Maximum atomic spin moment and maximum gap near the Fermi level of point defects in crystals that contain niobium

The following table contains calculated values: the maximum atomic spin moment and maximum gap near the Fermi level of 6 point defects in crystals that contain niobium, obtained with DD-RSH-CAM in the unnamed plane-wave code. Structural relaxation was carried out beforehand, with r2SCAN.

| crystal | crystal structure | defect | max. spin moment of an atom (μB) | max. gap near the Fermi level (eV) |
|---|---|---|---|---|
| Sr2NbAlO6 | Fm-3m | Zn-doped, cell of 40 atoms | 0.169 | 4.26 |
| Ba3Nb2O8 | R-3m | Hf-doped, cell of 26 atoms | 0.386 | 4.47 |
| LaNbO4 | I4_1/a | Ge-doped, cell of 48 atoms | 0.249 | 5.32 |
| HfNb3O6 | R-3 | Y-doped, cell of 40 atoms | 0.155 | 1.40 |
| KNbO3 | Amm2 | Ru-doped, cell of 40 atoms | 1.798 | 3.49 |
| ScNbO4 | P2/c | Ca-doped, cell of 24 atoms | 0.484 | 4.20 |

In this table, the maximum gap near the Fermi level and the maximum atomic spin moment show no clear relation. The maximum gap near the Fermi level ranges from 1.40 eV for Y-doped HfNb3O6 to 5.32 eV for Ge-doped LaNbO4.